# Computed bulk modulus, mean nearest-neighbour distance and density of crystals of space group P3m1

The table below lists the bulk modulus, mean nearest-neighbour distance and density of 12 crystals of space group P3m1, all calculated with r2SCAN in the unnamed plane-wave code.

```
crystal,bulk modulus (GPa),mean nearest-neighbour distance (Å),density (g/cm³)
InAlSb2,49.16,2.728,4.961
Al3GaIn2Sb6,50.57,2.699,4.927
Ge5Sn7,50.80,2.641,5.509
Al2CuAu,118.98,2.607,8.569
AlIn3Sb3N,52.61,2.536,5.472
Si3Sn,76.57,2.423,3.586
AlIn3As3N,70.69,2.404,5.372
AlIn3P3N,82.35,2.347,4.571
TiNbCN,274.69,2.199,6.457
AlB2SbP2,107.95,2.130,3.824
Sr3ZrTiRuO9,181.35,2.127,5.637
MgCdO2,110.80,2.023,5.002
```

The highest bulk modulus in the table belongs to TiNbCN, at 274.69 GPa, and the lowest to InAlSb2, at 49.16 GPa. On the whole, crystals with a higher bulk modulus have a smaller mean nearest-neighbour distance, though there are exceptions. The tendency does not always hold. For Al2CuAu the bulk modulus is 118.98 GPa, for AlIn3As3N it is 70.69 GPa. The mean nearest-neighbour distance of Al2CuAu is 2.607 Å, which is larger than the 2.404 Å of AlIn3As3N. The mean bulk modulus is 61.08 GPa for the 5 crystals that contain indium and 131.59 GPa for all the others. With one element exchanged for its heavier group partner each time, the bulk modulus goes down throughout: AlIn3P3N 82.35 GPa, AlIn3As3N 70.69 GPa, AlIn3Sb3N 52.61 GPa.